### Formation energy and mean nearest-neighbour distance of crystals of space group Imm2 from calculation

For 6 crystals of space group Imm2, the table reports formation energy and mean nearest-neighbour distance. All entries come from N12 calculations run in VASP 6.6.1.

| crystal | formation energy (eV/atom) | mean nearest-neighbour distance (Å) |
|---|---|---|
| Al3BiAs2 | −0.0929 | 2.484 |
| Al3SbAs2 | −0.2048 | 2.469 |
| Al3As2P | −0.3871 | 2.375 |
| ZrVMoN3 | −0.6724 | 1.955 |
| ZrCrMoN3 | −0.5737 | 1.940 |
| ZrWMoN3 | −0.4166 | 1.989 |

Values of mean nearest-neighbour distance range from 1.940 Å for ZrCrMoN3 up to 2.484 Å for Al3BiAs2. As a rule, though not always, the entries with a higher formation energy also show a larger mean nearest-neighbour distance. Consider ZrCrMoN3 and ZrVMoN3. Although the formation energy of ZrCrMoN3 is higher (−0.5737 eV/atom against −0.6724 eV/atom), its mean nearest-neighbour distance is smaller: 1.940 Å against 1.955 Å.